**Data on ionisation energy and band gap for films with (110) faces**

Values of ionisation energy and band gap are given for 14 films with (110) faces. All were calculated with LDA in SIESTA. All structures had been relaxed with PBEsol before these calculations.

| crystal | crystal structure | film | ionisation energy (eV) | band gap (eV) |
|---|---|---|---|---|
| RbAuO(110) | I4/mmm | 14.0 Å | 3.400 | 1.54 |
| GaSb(110) | zinc blende | 17.3 Å | 4.547 | 0.43 |
| NaSi2N3(110) | Cmc2_1 | 14.3 Å | 4.554 | 3.36 |
| AlN(110) | rock salt | 22.9 Å | 4.771 | 1.21 |
| Mg3BrF5(110) | – | 10 Å, Br at the surface | 4.978 | 0.86 |
| AgI(110) | rock salt | 8.5 Å | 5.184 | 1.06 |
| NaPN2(110) | I-42d | 7.0 Å | 5.357 | 2.82 |
| ZrHfO4(110) | I4_1/a | 5.4 Å | 5.515 | 2.81 |
| ZnGeP2(110) | I-42d | 3.8 Å | 5.747 | 1.28 |
| Mg3HF5(110) | – | 10 Å, H at the surface | 5.864 | 3.33 |
| Y2Si2O7(110) | C2/m | 16.1 Å | 6.542 | 4.27 |
| HfTiO4(110) | I4_1/amd | 7.1 Å | 7.667 | 3.00 |
| HfSiO4(110) | I4_1/amd | 11.6 Å | 8.142 | 4.45 |
| SiGeO4(110) | C222_1 | 10.0 Å | 8.305 | 3.68 |

The ionisation energy is highest for SiGeO4(110) (8.305 eV) and lowest for RbAuO(110) (3.400 eV). Crystals with a higher ionisation energy tend to have a larger band gap. Against the trend, ZnGeP2(110), although its ionisation energy (5.747 eV) is higher than that of NaSi2N3(110) (4.554 eV), has a band gap of 1.28 eV, which is smaller than the 3.36 eV of NaSi2N3(110). Averaged over the 3 crystals that contain hafnium, the ionisation energy is 7.108 eV. Over the others it is 5.386 eV.